Computed Fermi velocity and density of states near the Fermi level of crystals of the CsCl type

For 10 crystals of the CsCl type I computed Fermi velocity and density of states near the Fermi level at the LDA (VWN) level in FLEUR MaX-R8.1. The table gives the values. Before these calculations, I had relaxed the crystal structures with PBEsol. I did not calculate the mean atomic mass. It is taken from the formula of each crystal.

\begin{tabular}{lrrr}
\hline
crystal & mean atomic mass (u) & mean Fermi velocity (×10⁵ m/s) & DOS within 0.2 eV of the Fermi level (states/eV per atom) \\
\hline
LiTl & 106 & 13.1 & 0.3 \\
NiSn & 89 & 6.2 & 0.6 \\
ScAg & 76 & 4.3 & 0.9 \\
NiGe & 66 & 6.6 & 0.5 \\
HfRu & 140 & 7.2 & 0.2 \\
TiNi & 53 & 3.5 & 1.4 \\
YRh & 96 & 4.8 & 0.5 \\
TiPt & 121 & 4.0 & 1.4 \\
SnPb & 163 & 11.8 & 0.6 \\
TiPd & 77 & 3.6 & 1.5 \\
\hline
\end{tabular}

I find the highest Fermi velocity for LiTl (13.1 ×10⁵ m/s) and the lowest for TiNi (3.5 ×10⁵ m/s). In most cases a higher density of states near the Fermi level goes along with a lower Fermi velocity. An exception is SnPb: its density of states near the Fermi level (0.6 states/eV per atom) is higher than that of NiGe (0.5 states/eV per atom), yet its Fermi velocity (11.8 ×10⁵ m/s) is higher than that of NiGe (6.6 ×10⁵ m/s). Among the entries, 3 crystals contain titanium. Their mean Fermi velocity comes to 3.7 ×10⁵ m/s, while the remaining crystals give 7.7 ×10⁵ m/s. Down the group, the Fermi velocity grows from one member to the next: TiNi 3.5 ×10⁵ m/s, TiPd 3.6 ×10⁵ m/s, TiPt 4.0 ×10⁵ m/s.